Calculated values of the distance to the site's neighbours and change in volume per atom are reported for 13 point defects in crystals that contain germanium. All calculations were performed with GPAW 26.7.0 at the PBEsol level.

```
crystal,crystal structure,defect,mean distance to neighbours (Å),change in volume (%)
Ge,diamond,3.12% Al,2.463,0.2
SiGe2Pb,P-4m2,12.5% Ga,2.495,0.4
GeO2,P4_2/mnm,"25% F, −1.6% biaxial strain in the (001) plane",2.054,9.9
SiGe3,P3m1,"P-doped, cell of 36 atoms",2.366,-0.4
Si3Ge2,Imm2,"Sb-doped, cell of 30 atoms",2.595,1.2
Si2GeSn,P-4m2,"Bi-doped, cell of 32 atoms",2.710,2.6
Si6Ge5Sn,P3m1,16.7% Al,2.499,1.8
Mg2Ge,antifluorite,"Ag-doped, cell of 24 atoms",2.767,-0.7
Si13Ge3,Cm,3.85% P,2.351,-0.8
Si3GeC2,P3m1,"As-doped, cell of 24 atoms",2.070,0.7
Mo4Si3Ge5,Pm,20% As,2.771,0.4
Ge3N4,Fd-3m,"Zr-doped, cell of 28 atoms",2.131,3.1
Li2AlGa2Ge,Cm,"Pb-doped, cell of 24 atoms",2.862,3.6
```

For the crystals considered here, distance to the site's neighbours and change in volume per atom vary largely independently of each other. The upper end of the change in volume per atom range is occupied by GeO2 with 25% F (9.9 %) and the lower end by Si13Ge3 with 3.85% P (-0.8 %). Similar distances to the site's neighbours are obtained for GeO2 with 25% F and As-doped Si3GeC2 (2.054 Å against 2.070 Å), whereas their changes in volume per atom are clearly distinct (9.9 % against 0.7 %).